**A table of elastic constant C13, elastic constant C33 and elastic constant C44 for crystals that contain tungsten**

The following table gives 12 crystals that contain tungsten together with their elastic constant C13, elastic constant C33 and elastic constant C44, as obtained from rev-vdW-DF2 calculations run in VASP 6.6.1.

```
crystal   structure  C13 (GPa)  C33 (GPa)  C44 (GPa)
WSnSe4        P-6m2       20.2      36.63        5.1
WTe2            R3m       14.6      40.77       16.9
TaWTe4        P-6m2       12.9      44.99       18.3
NbWTe4        P-6m2       16.4      46.63       19.7
WS2             R3m       13.8      46.94       17.0
WSeS            R3m       14.5      47.35       15.7
WMoSe4        P-6m2       11.7      50.07       17.0
WMoSe2S2      P-6m2       11.3      51.18       16.9
WS2        P6_3/mmc       10.8      52.31       17.5
WMoTe2S2      P-6m2       12.5      53.87       20.8
WO2             R3m       13.0      54.82       12.3
NbWSe2S2       P3m1       10.5      57.11       12.7
```

The elastic constant C33 ranges from 36.63 GPa for WSnSe4 up to 57.11 GPa for NbWSe2S2. Crystals with a higher elastic constant C13 tend to have a lower elastic constant C33, although the trend is not strict. Not every pair follows this pattern. Compare WSeS and TaWTe4: WSeS has the higher elastic constant C13, 14.5 GPa to 12.9 GPa, and still its elastic constant C33, 47.35 GPa, is higher than the 44.99 GPa of TaWTe4. It helps to split the table in two. Of the crystals, 6 contain sulfur, and their mean elastic constant C33 is 51.46 GPa, whereas the other crystals have a mean of 45.65 GPa.